Below are calculated values of gap between filled and empty levels and maximum atomic spin moment for 9 nitrogen-doped crystals that contain oxygen. All calculations used SCAN in VASP. The crystal structures were relaxed beforehand with a different method, PBEsol.

\begin{tabular}{lrrrr}
\hline
crystal & crystal structure & defect & gap between filled and empty levels (eV) & max. spin moment of an atom (μB) \\
\hline
Bi2SO2 & I4/mmm & N-doped, cell of 25 atoms & 0.00 & 0.142 \\
GeSn3O8 & Pmmm & N-doped, cell of 24 atoms & 1.41 & 0.626 \\
La2TaNbO8 & C2 & N-doped, cell of 24 atoms & 1.26 & 0.534 \\
ZrO2 & P4\_2/nmc & N-doped, cell of 24 atoms & 0.87 & 0.497 \\
Ta2O5 & C2/m & N-doped, cell of 28 atoms & 1.81 & 0.571 \\
Li2AlFeO4 & Pmn2\_1 & N-doped, cell of 32 atoms & 1.31 & 4.036 \\
ScInSi2O7 & C2 & N-doped, cell of 33 atoms & 1.60 & 0.571 \\
GeO2 & Pnnm & N-doped, −1\% biaxial strain in the (100) plane, cell of 24 atoms & 1.63 & 0.634 \\
Mg3ZnO4 & Pmm2 & N-doped, cell of 32 atoms & 0.05 & 0.317 \\
\hline
\end{tabular}

Most crystals with a larger gap between filled and empty levels also show a larger maximum atomic spin moment. Compare N-doped Ta2O5 and N-doped Li2AlFeO4. The gap between filled and empty levels is 1.81 eV for N-doped Ta2O5 and 1.31 eV for N-doped Li2AlFeO4, and the maximum atomic spin moment is 0.571 μB for N-doped Ta2O5 and 4.036 μB for N-doped Li2AlFeO4. The crystal with the larger gap between filled and empty levels thus has the smaller maximum atomic spin moment, against the tendency.